# Calculated density of states near the Fermi level and change in volume per atom of silver-doped crystals that contain platinum

We calculated the density of states near the Fermi level and change in volume per atom of 7 silver-doped crystals that contain platinum with r2SCAN in VASP and give the results in the table.

\begin{tabular}{lrrrr}
\hline
crystal & crystal structure & defect & DOS within 0.4 eV of the Fermi level (states/eV per atom) & change in volume (\%) \\
\hline
Al2Pt & antifluorite & Ag-doped, cell of 24 atoms & 0.4 & 0.958 \\
Hg2Pt & P4/mmm & Ag-doped, cell of 24 atoms & 0.3 & 0.790 \\
NiPtSi2 & P4mm & Ag-doped, cell of 32 atoms & 0.3 & 0.725 \\
MgPt5P & P4/mmm & Ag-doped, cell of 28 atoms & 0.5 & 0.679 \\
Pt & fcc & Ag-doped, cell of 27 atoms & 1.4 & 0.294 \\
PtIr & R-3m & Ag-doped, cell of 32 atoms & 1.2 & 0.261 \\
AuPt3 & Cmmm & Ag-doped, cell of 32 atoms & 1.1 & -0.138 \\
\hline
\end{tabular}

Crystals with a higher density of states near the Fermi level mostly have a smaller change in volume per atom, though not in every case. One case against the tendency: Ag-doped Pt has a density of states near the Fermi level of 1.4 states/eV per atom and Ag-doped AuPt3 one of 1.1 states/eV per atom, but the change in volume per atom of Ag-doped Pt (0.294 %) is larger than that of Ag-doped AuPt3 (−0.138 %).